Minimum direct gaps, crystals of three elements

Calculated minimum direct gaps of 11 crystals of three elements. Method PBE, program Elk 10.4.9. Geometries come from a relaxation with PBEsol. The mean atomic mass is not a calculated result. It follows from the formula.

| crystal | mean atomic mass (u) | minimum direct gap (eV) |
|---|---|---|
| Mg4Te3Se (P-4m2) | 69.87 | 2.22 |
| CsCdF3 (cubic perovskite) | 60.46 | 4.58 |
| YAlN2 (P4/mmm) | 35.98 | 0.50 |
| Mg2SeS (P-4m2) | 39.91 | 2.85 |
| BaPbS2 (R-3m) | 102.16 | 1.86 |
| Al3SbAs2 (P3m1) | 58.76 | 0.71 |
| NbCu3S4 (P-43m) | 51.47 | 2.12 |
| Ca2AuAs (Heusler) | 88.01 | 0.24 |
| LiGaF4 (P-43m) | 25.44 | 5.71 |
| Ba3SeO2 (I4/mmm) | 87.16 | 1.80 |
| Zr2TiO6 (I4/mmm) | 36.26 | 1.56 |

In this table, minimum direct gap does not follow mean atomic mass in any clear way. LiGaF4 tops the table in minimum direct gap with 5.71 eV, and Ca2AuAs comes last with 0.24 eV.